For 10 crystals of space group C2, the table gives the minimum direct gaps as calculated with G0W0@PBE in VASP 6.6.1. All structures used here had first been relaxed with PBEsol. Unlike the other columns, the mean atomic mass is taken from the formula, not from the calculations.

```
crystal     mean atomic mass (u)  minimum direct gap (eV)
Si2CO6                     18.24                    9.448
GeC3O8                     19.72                    7.100
Si3GeO8                    23.74                    8.083
YScSi2O7                   27.46                    7.628
Si2SnO6                    30.10                    6.338
LaScSi2O7                  32.00                    7.798
B3BiO6                     33.74                    6.314
Al2Cu2SeS3                 44.53                    2.280
ZrHfO4                     55.62                    6.370
TaNb3N4                    64.46                    0.938
```

The largest minimum direct gap in the table belongs to Si2CO6, the smallest minimum direct gap to TaNb3N4. As a tendency, the mean atomic mass is lower in those crystals whose minimum direct gap is larger. LaScSi2O7 and GeC3O8 go against this tendency: LaScSi2O7 has the larger minimum direct gap of the two (7.798 eV against 7.100 eV), yet its mean atomic mass, 32.00 u, is higher than that of GeC3O8, 19.72 u. Among the crystals, 5 contain silicon. Their minimum direct gaps average 7.859 eV, those of the others 4.600 eV. For Si2SnO6 and ZrHfO4, the minimum direct gap is almost the same (6.338 eV and 6.370 eV), while the mean atomic mass is 30.10 u for the first and 55.62 u for the second.